## Density of states near the Fermi level and defect formation energy computed for point defects in crystals that contain strontium

Listed below are density of states near the Fermi level and defect formation energy for 12 point defects in crystals that contain strontium. None of the values is measured, since all come from r2SCAN calculations in VASP.

<table>
<tr><th>crystal</th><th>crystal structure</th><th>defect</th><th>DOS within 0.4 eV of the Fermi level (states/eV per atom)</th><th>defect formation energy (eV)</th></tr>
<tr><td>BaSrTa2O6</td><td>P4/mmm</td><td>O vacancy (site 3 of 3), cell of 29 atoms</td><td>0.241</td><td>6.8</td></tr>
<tr><td>SrAu5</td><td>P6/mmm</td><td>Au vacancy (8-fold site), cell of 53 atoms</td><td>0.327</td><td>0.7</td></tr>
<tr><td>SrCaCu2P2</td><td>P-3m1</td><td>Cu vacancy, cell of 23 atoms</td><td>0.165</td><td>0.6</td></tr>
<tr><td>Sr</td><td>bcc</td><td>O interstitial, cell of 33 atoms</td><td>1.366</td><td>-5.7</td></tr>
<tr><td>BaSr3</td><td>Fm-3m</td><td>Ba-on-Sr antisite (next to 4 Ba and 4 Sr), cell of 32 atoms</td><td>1.399</td><td>0.0</td></tr>
<tr><td>SrGa2NiPt</td><td>P4/nmm</td><td>Ni-on-Ga antisite (4-fold site), cell of 30 atoms</td><td>0.525</td><td>1.4</td></tr>
<tr><td>SrPd3O4</td><td>Pm-3n</td><td>Sr-on-Pd antisite, cell of 32 atoms</td><td>0.157</td><td>-2.9</td></tr>
<tr><td>Ba2Sr7</td><td>P-3m1</td><td>Ba vacancy, cell of 35 atoms</td><td>1.437</td><td>0.9</td></tr>
<tr><td>SrNi2Ge</td><td>P6_3/mmc</td><td>Sr vacancy, cell of 31 atoms</td><td>0.584</td><td>2.7</td></tr>
<tr><td>Sr4AlMoO8</td><td>Cmmm</td><td>Al interstitial, cell of 29 atoms</td><td>0.086</td><td>1.5</td></tr>
<tr><td>SrN2</td><td>I4/mmm</td><td>N vacancy, cell of 23 atoms</td><td>0.520</td><td>0.9</td></tr>
<tr><td>Sr3AlO</td><td>Pm-3m</td><td>Al vacancy, cell of 39 atoms</td><td>0.539</td><td>0.8</td></tr>
</table>

No systematic trend links the defect formation energy to the density of states near the Fermi level in this set. The defect formation energy ranges from -5.7 eV for the O interstitial in Sr to 6.8 eV for the O vacancy in BaSrTa2O6. The 3 crystals that contain barium have a mean defect formation energy of 2.6 eV. The remaining crystals average 0.0 eV.

Defects here are uncharged. The pure elements serve as the reservoir for atoms added or removed.